### Substitution energy, change in volume per atom and distance to the site's neighbours of platinum-doped crystals

We calculated the substitution energy, change in volume per atom and distance to the site's neighbours of 12 platinum-doped crystals with r2SCAN. The runs were done in VASP 6.6.1. The table shows the results.

```
crystal  crystal structure                      defect  substitution energy (eV)  change in volume (%)  mean distance to neighbours (Å)
Ta2Ni               I4/mcm  Pt-doped, cell of 24 atoms                     -0.76                 1.755                            2.657
ZnO            zinc blende  Pt-doped, cell of 32 atoms                      5.66                 1.745                            2.173
Al6CoNi              P-6m2  Pt-doped, cell of 32 atoms                     -0.94                 1.575                            2.655
Ge3N4                Fd-3m  Pt-doped, cell of 28 atoms                      1.44                 1.422                            2.052
PbTiO3                P4mm  Pt-doped, cell of 30 atoms                      8.88                 1.399                            2.450
TiO2              I4_1/amd  Pt-doped, cell of 30 atoms                      9.32                 0.882                            1.998
HfPd2               I4/mmm  Pt-doped, cell of 27 atoms                     -0.62                 0.125                            2.832
ZrO2                P2_1/c  Pt-doped, cell of 24 atoms                     10.48                -0.282                            2.173
Ta3Au                Pm-3n  Pt-doped, cell of 32 atoms                     -1.61                -0.336                            2.893
WO3                 P4/nmm  Pt-doped, cell of 32 atoms                      9.93                -0.563                            1.914
InAgS2               I-42d  Pt-doped, cell of 32 atoms                      1.58                -1.086                            2.402
Li2MgSi              P-43m  Pt-doped, cell of 32 atoms                     -0.76                -1.607                            2.587
```

Crystals with a higher substitution energy mostly have a smaller distance to the site's neighbours. Compare Pt-doped PbTiO3 and Pt-doped Ge3N4. Pt-doped PbTiO3 has a higher substitution energy, 8.88 eV against 1.44 eV. Yet its distance to the site's neighbours is larger, 2.450 Å against 2.052 Å. A further exception is Pt-doped HfPd2 compared with Pt-doped Al6CoNi. The substitution energy of Pt-doped HfPd2 is higher, -0.62 eV compared with -0.94 eV. Yet its distance to the site's neighbours, 2.832 Å, is larger than the 2.655 Å of Pt-doped Al6CoNi.

We treat neutral defects only. The energies assume exchange of atoms with the pure elements.